Calculations with LDA in CP2K 2026.2 supplied the effective hole mass and minimum direct gap shown for the 8 crystals of space group Cm in this table. Structural relaxation was done separately, with PBEsol, prior to the calculations reported here.

\begin{tabular}{lrr}
\hline
crystal & hole mass (mₑ) & minimum direct gap (eV) \\
\hline
Si5Ge7 & 0.12 & 0.6 \\
AlGa5As3P3 & 0.15 & 0.9 \\
Al4Sb3As & 0.18 & 0.8 \\
ScGa2In3P6 & 0.23 & 0.8 \\
Al6As5P & 0.25 & 1.8 \\
Sc5GaInN7 & 0.65 & 1.1 \\
B3PN2 & 0.65 & 1.7 \\
Y2Al3BN6 & 1.36 & 2.2 \\
\hline
\end{tabular}

No crystal here exceeds Y2Al3BN6 in minimum direct gap, and none falls below Si5Ge7, whose value of 0.6 eV compares with 2.2 eV for Y2Al3BN6. As a rule, though with exceptions, a crystal whose minimum direct gap is larger also has a larger effective hole mass. Compare AlGa5As3P3 with ScGa2In3P6. The former has the larger minimum direct gap, 0.9 eV against 0.8 eV, but its effective hole mass is smaller, 0.15 mₑ against 0.23 mₑ.